**Calculated band gap, effective electron mass and effective hole mass of crystals that contain oxygen**

Using SIESTA at the vdW-DF-cx level, we obtain the band gap, effective electron mass and effective hole mass for 6 crystals that contain oxygen. The table below summarizes them. The crystal structures used here come from an earlier relaxation with HSE06.

| crystal | band gap (eV) | electron mass (mₑ) | hole mass (mₑ) |
|---|---|---|---|
| La2MgHfO6 (R-3) | 4.40 | 2.391 | 1.082 |
| TiO2 (Pnma) | 2.56 | 2.292 | 1.696 |
| La2MgTiO6 (R-3) | 3.34 | 2.093 | 1.099 |
| La2MgSiO6 (R-3) | 4.02 | 0.962 | 1.826 |
| CaSn2O5 (C2/c) | 1.67 | 0.294 | 2.197 |
| CaPb2O5 (C2/c) | 0.48 | 0.219 | 1.635 |

The band gap and the effective electron mass largely move together: where the band gap is larger, the effective electron mass is usually larger too. One exception concerns La2MgSiO6 and TiO2: La2MgSiO6 has the larger band gap, 4.02 eV compared with 2.56 eV, but its effective electron mass, 0.962 mₑ, is smaller than the 2.292 mₑ of TiO2. The band gap spans a range from 0.48 eV for CaPb2O5 to 4.40 eV for La2MgHfO6. A mean band gap of 3.92 eV characterizes the 3 crystals that contain lanthanum, compared with 1.57 eV for the others.